We calculated volume per atom, maximum zone-centre phonon frequency without LO shift, formation energy and elastic constant C11 for 15 crystals that contain aluminium. The runs used PET-OMat-S in UPET. Results are in the table.

```
crystal,volume per atom (Å³),"max. phonon at Γ, no LO shift (cm⁻¹)",formation energy (eV/atom),C11 (GPa)
LiMgAl (half-Heusler),20.7,389,0.2252,34
AlSn2 (I4/mmm),24.3,188,0.1204,41
AlGaAg (R-3m),19.5,229,0.0117,79
AlCuAg (P3m1),15.1,309,-0.0185,146
LiAlGe (I4_1md),20.7,380,-0.0497,66
Mn6AlBSb (P-6),12.7,581,-0.0714,166
AlIn7Sb5P3 (P3m1),31.8,395,-0.1122,68
Li2AlAg (Heusler),15.4,383,-0.1656,44
AlGaInN3 (P4mm),11.3,733,-0.2349,445
AlCu2Ir (R3m),13.1,310,-0.2431,282
LiAlSn2P4 (I-4),23.4,443,-0.2979,78
Al3CoCu2 (P4/mmm),12.7,367,-0.3426,157
AlCuTe2 (I-42d),28.0,308,-0.3448,67
Al3Ni4Pt (Im-3m),12.4,326,-0.5645,173
Ti6AlGaC2 (P4/mmm),14.5,702,-0.6387,298
```

The elastic constant C11 ranges from 34 GPa for LiMgAl to 445 GPa for AlGaInN3. In most cases, a larger volume per atom goes with a lower elastic constant C11. An exception: AlIn7Sb5P3 has a larger volume per atom than LiMgAl (31.8 Å³, 20.7 Å³), but a higher elastic constant C11 (68 GPa, 34 GPa). Compare also LiAlSn2P4 with Li2AlAg. The volume per atom is larger for LiAlSn2P4 (23.4 Å³) than for Li2AlAg (15.4 Å³). The elastic constant C11 does not follow. It is higher for LiAlSn2P4 (78 GPa) than for Li2AlAg (44 GPa). Mean elastic constant C11: 274 GPa for the 3 crystals that contain gallium, 110 GPa for the rest.